**Values of minimum direct gap, effective hole mass and formation energy for crystals of four elements**

For 6 crystals of four elements, the table gives the minimum direct gap, effective hole mass and formation energy, all calculated in VASP at the r2SCAN level.

```
crystal	minimum direct gap (eV)	hole mass (mₑ)	formation energy (eV/atom)
ZnCd2HgTe4 (Pm)	0.8	0.2	-0.453
Cd2HgSeS2 (Cm)	0.7	0.2	-0.583
Al3InAs2P2 (P-4m2)	1.7	0.3	-0.599
AlB4As4N (R3m)	1.3	0.3	-0.330
La2BeSb2Te (P-6m2)	1.2	0.5	-0.828
La3Si2N3O4 (I-4m2)	2.2	1.1	-2.481
```

- La3Si2N3O4 comes out on top for minimum direct gap with 2.2 eV, while Cd2HgSeS2 sits at the bottom with 0.7 eV.
- On the whole, a larger minimum direct gap goes along with a larger effective hole mass in this table.
- Not every pair fits. The minimum direct gap of Al3InAs2P2 is larger than that of La2BeSb2Te (1.7 eV against 1.2 eV), and still the effective hole mass of Al3InAs2P2 is smaller (0.3 mₑ against 0.5 mₑ).